Crystals that contain arsenic compared by maximum zone-centre phonon frequency without LO shift, volume per atom and formation energy

The rows hold 11 crystals that contain arsenic. Their maximum zone-centre phonon frequency without LO shift, volume per atom and formation energy are calculated values, obtained with MACE-MPA-0 in MACE 0.3.16. Unlike the other values, mean atomic mass is taken directly from the formula.

<table>
<tr><th>crystal</th><th>max. phonon at Γ, no LO shift (cm⁻¹)</th><th>volume per atom (Å³)</th><th>mean atomic mass (u)</th><th>formation energy (eV/atom)</th></tr>
<tr><td>GaSbAs2 (R3m)</td><td>222.3</td><td>28.73</td><td>85</td><td>0.00</td></tr>
<tr><td>La2Al2GaAs (Imm2)</td><td>345.0</td><td>23.51</td><td>79</td><td>−0.75</td></tr>
<tr><td>Al3In2Sb2As3 (R3m)</td><td>334.4</td><td>28.01</td><td>78</td><td>−0.25</td></tr>
<tr><td>Mg4CdHgAs4 (Pm)</td><td>234.6</td><td>22.42</td><td>71</td><td>−0.37</td></tr>
<tr><td>AlSb2AsP2 (I-4m2)</td><td>354.6</td><td>27.08</td><td>68</td><td>0.01</td></tr>
<tr><td>NaScMn4As4 (C2/m)</td><td>273.2</td><td>16.50</td><td>59</td><td>−0.39</td></tr>
<tr><td>Mn2AsCl (P3m1)</td><td>241.1</td><td>24.61</td><td>55</td><td>−0.15</td></tr>
<tr><td>AlIn2AsN4 (I-4)</td><td>568.5</td><td>14.47</td><td>48</td><td>−0.06</td></tr>
<tr><td>Ca4As2O (I4/mmm)</td><td>399.5</td><td>23.27</td><td>47</td><td>−1.76</td></tr>
<tr><td>Ga3B3AsN5 (Cm)</td><td>1187.1</td><td>11.64</td><td>32</td><td>−0.32</td></tr>
<tr><td>MgAs2O6 (P-42_1m)</td><td>838.7</td><td>10.30</td><td>30</td><td>−1.59</td></tr>
</table>

Sort the rows by mean atomic mass, and the maximum zone-centre phonon frequency without LO shift mostly falls. La2Al2GaAs breaks the tendency. With 79 u, its mean atomic mass is higher than the 55 u of Mn2AsCl. Its maximum zone-centre phonon frequency without LO shift of 345.0 cm⁻¹ is higher than the 241.1 cm⁻¹ of Mn2AsCl. No crystal in the table exceeds Ga3B3AsN5 in maximum zone-centre phonon frequency without LO shift, at 1187.1 cm⁻¹. None falls below GaSbAs2, at 222.3 cm⁻¹.